### Calculated densities of states near the Fermi level for crystals of three elements

Listed are 13 crystals of three elements with their densities of states near the Fermi level, as calculated with PBEsol in SIESTA. Before the calculations, each structure was relaxed with r2SCAN. Mean atomic masses follow from the chemical formulas and are not results of the calculations.

| crystal | structure | mean atomic mass (u) | DOS within 0.2 eV of the Fermi level (states/eV per atom) |
|---|---|---|---|
| NbCo6Mo | P-6m2 | 68 | 0.99 |
| HfNi4Sn | F-43m | 89 | 0.86 |
| In2FeF4 | I4/mmm | 52 | 0.73 |
| TiAl2Ru3 | P4/mmm | 68 | 0.67 |
| ZrMoN2 | P4/nmm | 54 | 0.66 |
| Li3MgIn4 | P-4m2 | 63 | 0.38 |
| HfMoN2 | P-6m2 | 76 | 0.37 |
| Al6CoNi | P-6m2 | 35 | 0.34 |
| NiPdSi2 | P2_1 | 55 | 0.29 |
| Ni2SiGe | P2_1/m | 55 | 0.28 |
| Li3MgCd4 | P-4m2 | 62 | 0.27 |
| Pd6SiGe2 | P-6 | 90 | 0.21 |
| Ba2CuO3 | Immm | 64 | 0.12 |

There is no evident relation between the mean atomic mass and the density of states near the Fermi level among the crystals listed. For ZrMoN2 and Ni2SiGe, the mean atomic mass is nearly equal (54 u, 55 u), whereas the density of states near the Fermi level is clearly not (0.66 states/eV per atom, 0.28 states/eV per atom).